### Films that contain yttrium compared by ionisation energy and mean nearest-neighbour distance

The table below lists the ionisation energy and mean nearest-neighbour distance of 18 films that contain yttrium, all calculated with PBEsol in the unnamed code.

\begin{tabular}{lrrrr}
\hline
crystal & crystal structure & film & ionisation energy (eV) & mean nearest-neighbour distance (Å) \\
\hline
YCN(010) & C2/m & 5.6 Å & 2.40 & 1.6537 \\
YPO4(110) & I4\_1/amd & 12.2 Å & 7.43 & 1.6707 \\
YAlO3(11-20) & R-3c & 5.3 Å & 6.39 & 1.9109 \\
YGaO3(001) & C2/m & 18.1 Å & 6.69 & 1.9294 \\
Y2ZnNiO6(11-20) & R-3 & 10.9 Å & 6.23 & 1.9408 \\
YNbO4(100) & P2\_1 & 10.2 Å & 6.82 & 1.9863 \\
Y2Hf2O7(010) & C2/m & 9.4 Å & 5.77 & 1.9989 \\
YAlInN3(11-20) & P3m1 & 6.5 Å & 3.94 & 2.0392 \\
Y2ScGaN4(010) & Cm & 8.1 Å & 3.45 & 2.0652 \\
Y3AlN4(11-20) & R-3m & 6.7 Å & 3.05 & 2.0865 \\
Y2GaInN4(11-20) & R-3m & 5.0 Å & 3.51 & 2.1198 \\
YScInN3(11-20) & P3m1 & 5.0 Å & 3.62 & 2.1343 \\
LaYO3(10-10) & R32 & 5.2 Å & 4.11 & 2.1860 \\
YSc2InN4(100) & I-4m2 & 11.6 Å & 3.77 & 2.2164 \\
La3YO6(11-20) & P3m1 & 5.8 Å & 3.82 & 2.2181 \\
KYF4(11-20) & R-3m & 8.1 Å & 7.65 & 2.2367 \\
Y2O3(0001) & P-3m1 & 5.8 Å & 6.40 & 2.2649 \\
YS2(010) & C2/m & 4.3 Å & 5.46 & 2.4163 \\
\hline
\end{tabular}

There's no clear trend linking the mean nearest-neighbour distance to the ionisation energy among these crystals. Of all the crystals listed, YS2(010) has the largest mean nearest-neighbour distance and YCN(010) the smallest mean nearest-neighbour distance: 2.4163 Å and 1.6537 Å, respectively.